## Birefringence, density, static permittivity and band gap of crystals that contain silver: calculated values

Below are the birefringence, density, static permittivity and band gap of 7 crystals that contain silver, all calculated with r2SCAN+D3(BJ) using the unnamed plane-wave code.

```
crystal             birefringence, extraordinary less ordinary index  density (g/cm³)  static relative permittivity  band gap (eV)
AlAgO2 (P6_3/mmc)                                            -0.1123             6.37                          10.0          1.936
CaMgAlAgS4 (I-4)                                             -0.0874             2.90                           7.0          2.736
Ca2AlAgS4 (I-42m)                                            -0.0744             2.79                           7.0          2.472
Mg2AlAgS4 (I-42m)                                            -0.0590             2.99                           6.8          3.013
Zn2AlAgS4 (I-42m)                                            -0.0321             4.07                           8.1          2.488
AgBr (zinc blende)                                            0.0000             5.23                           6.2          1.509
AgCl (zinc blende)                                            0.0000             4.53                           5.9          1.621
```

In this set, AlAgO2 has the highest static permittivity and AgCl the lowest static permittivity, with values of 10.0 and 5.9. Crystals with a higher birefringence mostly have a lower static permittivity. The tendency does not hold for Zn2AlAgS4 and CaMgAlAgS4. With -0.0321 against -0.0874, Zn2AlAgS4 has the higher birefringence, but its static permittivity, 8.1, is higher than that of CaMgAlAgS4, 7.0.